**Formation energy, density and mean nearest-neighbour distance of crystals that contain zirconium**

Below are 9 crystals that contain zirconium. The columns give their formation energy, density and mean nearest-neighbour distance. These values come from PBEsol calculations in VASP. Unlike the other values, the mean atomic mass is not computed. It comes from the formula alone.

```
crystal      structure  formation energy (eV/atom)  density (g/cm³)  mean nearest-neighbour distance (Å)  mean atomic mass (u)
CaSc2ZrO6          R32                     -3.3510              4.3                                2.029                 31.72
ZrSiC2           P-4m2                      0.0728              4.5                                1.995                 35.83
ZrGe2O6           C222                     -2.1799              3.2                                1.763                 36.94
ZrAl8Co4        I4/mmm                     -0.5344              5.1                                2.506                 41.75
ZrRuO4          I4_1md                     -2.2056              6.2                                1.982                 42.72
ZrNb2CN2        I4/mmm                     -1.1642              7.9                                2.198                 52.84
Zr2InNi2        P4/mbm                     -0.5517              8.2                                2.630                 82.93
Zr10AlGaSb6      P-31m                     -0.8233              7.8                                2.838                 96.64
ZrHfIn2         Pmc2_1                     -0.1475              9.3                                2.841                124.84
```

Crystals with a higher density mostly have a larger mean nearest-neighbour distance as well. This is a tendency, not a strict rule. Compare ZrRuO4 with CaSc2ZrO6. The density is higher for ZrRuO4, at 6.2 g/cm³ against 4.3 g/cm³. The mean nearest-neighbour distance of ZrRuO4, 1.982 Å, is nevertheless smaller than that of CaSc2ZrO6, 2.029 Å.